Maximum gap near the Fermi level and maximum atomic spin moment of point defects in crystals that contain selenium

Table of maximum gap near the Fermi level and maximum atomic spin moment for 10 point defects in crystals that contain selenium. The calculations were done in SIESTA with LDA. Before these calculations, all structures had been relaxed with PBE.

```json
[
  {"crystal": "Na3SbSe3", "crystal structure": "P2_13", "defect": "Sb vacancy, cell of 27 atoms", "max. gap near the Fermi level (eV)": 0.92, "max. spin moment of an atom (μB)": 0.3},
  {"crystal": "NaCrSe2", "crystal structure": "R-3m", "defect": "Cr vacancy, cell of 27 atoms", "max. gap near the Fermi level (eV)": 0.47, "max. spin moment of an atom (μB)": 3.0},
  {"crystal": "ZnCdTeSe", "crystal structure": "R3m", "defect": "Zn-on-Te antisite, cell of 28 atoms", "max. gap near the Fermi level (eV)": 1.15, "max. spin moment of an atom (μB)": 0.0},
  {"crystal": "Li2ZnSnSe4", "crystal structure": "I-4", "defect": "Fe-doped, cell of 32 atoms", "max. gap near the Fermi level (eV)": 0.67, "max. spin moment of an atom (μB)": 3.3},
  {"crystal": "MnSe", "crystal structure": "R-3m", "defect": "Se vacancy, cell of 27 atoms", "max. gap near the Fermi level (eV)": 0.57, "max. spin moment of an atom (μB)": 4.2},
  {"crystal": "Ba2As2Se5", "crystal structure": "P2_1", "defect": "As vacancy (site 4 of 4), cell of 35 atoms", "max. gap near the Fermi level (eV)": 0.67, "max. spin moment of an atom (μB)": 0.3},
  {"crystal": "Zn4TeSeS2", "crystal structure": "Pm", "defect": "Zn vacancy (site 2 of 4), cell of 31 atoms", "max. gap near the Fermi level (eV)": 1.28, "max. spin moment of an atom (μB)": 0.0},
  {"crystal": "WMo2Se4S2", "crystal structure": "–", "defect": "W-on-Se antisite (next to 1 Mo and 2 W), sheet, cell of 27 atoms", "max. gap near the Fermi level (eV)": 0.78, "max. spin moment of an atom (μB)": 1.2},
  {"crystal": "Mn2TeSe", "crystal structure": "Cm", "defect": "Se vacancy, cell of 31 atoms", "max. gap near the Fermi level (eV)": 0.59, "max. spin moment of an atom (μB)": 4.4},
  {"crystal": "Sc2MnSe4", "crystal structure": "I4_1/amd", "defect": "Zn-doped, cell of 28 atoms", "max. gap near the Fermi level (eV)": 0.25, "max. spin moment of an atom (μB)": 4.3}
]
```

Among the crystals, 3 contain manganese. Their mean maximum atomic spin moment is 4.3 μB, against 1.2 μB for the remaining ones. Maximum atomic spin moment and maximum gap near the Fermi level tend to move in opposite directions here: where the maximum atomic spin moment is larger, the maximum gap near the Fermi level is mostly smaller. The Se vacancy in Mn2TeSe and the Cr vacancy in NaCrSe2 don't fit this. The maximum atomic spin moment of the Se vacancy in Mn2TeSe is larger (4.4 μB vs. 3.0 μB), but its maximum gap near the Fermi level of 0.59 eV is larger than the 0.47 eV of the Cr vacancy in NaCrSe2.